Comparison of crystals of two elements by calculated density, formation energy and volume per atom

The density, formation energy and volume per atom of 16 crystals of two elements are listed in the table below. All values were calculated with PET-OMAD-S in UPET.

```
crystal,structure,density (g/cm³),formation energy (eV/atom),volume per atom (Å³)
SnS,P4_2/mmc,5.01,-0.19,25.0
GaSi,zinc blende,3.75,0.32,21.7
TiTe,NiAs type,7.11,-0.69,20.5
Al3Ag,P6_3/mmc,4.42,0.15,17.7
TiTa2,Cmcm,13.21,0.05,17.2
Nb5Ge3,I4/mcm,8.68,-0.55,16.3
AlAg,P4/mmm,6.88,-0.03,16.3
TaW3,Cmmm,18.86,-0.03,16.1
ZrZn3,I4/mmm,7.47,-0.23,16.0
W3Mo,Fm-3m,17.22,0.00,15.6
AgMo3,P2/m,10.55,0.34,15.6
Si3C,Pm,2.71,0.24,14.8
Mo3Ge,Pm-3n,10.14,-0.21,14.8
MgB,P6_3/mmc,2.28,0.23,12.8
V2C,CdI2 type,5.97,-0.56,10.6
CaB6,Pm-3m,2.48,-0.40,10.0
```

No clear relation between density and volume per atom is apparent in this table. The density of a crystal follows from its mean atomic mass and its volume per atom, as the quotient of the two. Masses in u divided by volumes in Å³ are converted to g/cm³ by a factor of 1.6605. Values of the volume per atom range from 10.0 Å³ for CaB6 to 25.0 Å³ for SnS.